We calculate the maximum gap near the Fermi level and maximum atomic spin moment of 6 point defects in crystals that contain oxygen with LDA in CP2K and collect the values in the table below. The calculations start from structures already relaxed with rev-vdW-DF2.

| crystal | crystal structure | defect | max. gap near the Fermi level (eV) | max. spin moment of an atom (μB) |
|---|---|---|---|---|
| PbHClO | Pnma | Sb-doped, cell of 32 atoms | 2.139 | 0.80 |
| SiGeO4 | P-4m2 | Si vacancy, cell of 23 atoms | 1.012 | 0.96 |
| NiH2O2 | P-3m1 | 5.56% N, +0.75% biaxial strain in the (0001) plane | 0.364 | 1.57 |
| CrInCl2O2 | Pmm2 | Zn-doped, cell of 24 atoms | 0.925 | 2.84 |
| CrBrO | Pmmn | O vacancy, cell of 23 atoms | 0.253 | 3.11 |
| MnH2O2 | C2/m | H vacancy, cell of 29 atoms | 0.661 | 4.79 |

Crystals with a larger maximum atomic spin moment mostly have a smaller maximum gap near the Fermi level. Zn-doped CrInCl2O2 breaks the pattern relative to NiH2O2 with 5.56% N. Its maximum atomic spin moment is larger (2.84 μB against 1.57 μB), and still its maximum gap near the Fermi level is larger (0.925 eV against 0.364 eV). The O vacancy in CrBrO shows the smallest maximum gap near the Fermi level, 0.253 eV, and Sb-doped PbHClO the largest, 2.139 eV.